Calculated distance to the site's neighbours and change in volume per atom for 7 point defects in crystals that contain tin are tabulated here. Method: PBE, program: unnamed code.

```
crystal   crystal structure                      defect  mean distance to neighbours (Å)  change in volume (%)
Ti3Sn3N8                P-6                     12.5% C                            2.025                 2.592
Si7SnC8                 R3m                     12.5% B                            2.025                 2.574
SnO2                   Pbcn  Sb-doped, cell of 24 atoms                            2.065                 1.741
Mn3SnN                 R-3m   P-doped, cell of 30 atoms                            2.244                 4.830
Ca2SnO4                Pbam  Bi-doped, cell of 28 atoms                            2.272                 2.409
Ge7Sn                  Amm2  Sb-doped, cell of 32 atoms                            2.676                 0.873
HfGe2Sn                 R3m                    12.5% As                            2.685                -0.628
```

As a rule, though not without exceptions, a crystal with a larger distance to the site's neighbours has a smaller change in volume per atom. P-doped Mn3SnN and Si7SnC8 with 12.5% B run against this: P-doped Mn3SnN has the larger distance to the site's neighbours (2.244 Å against 2.025 Å), yet its change in volume per atom is larger, 4.830 % against 2.574 %.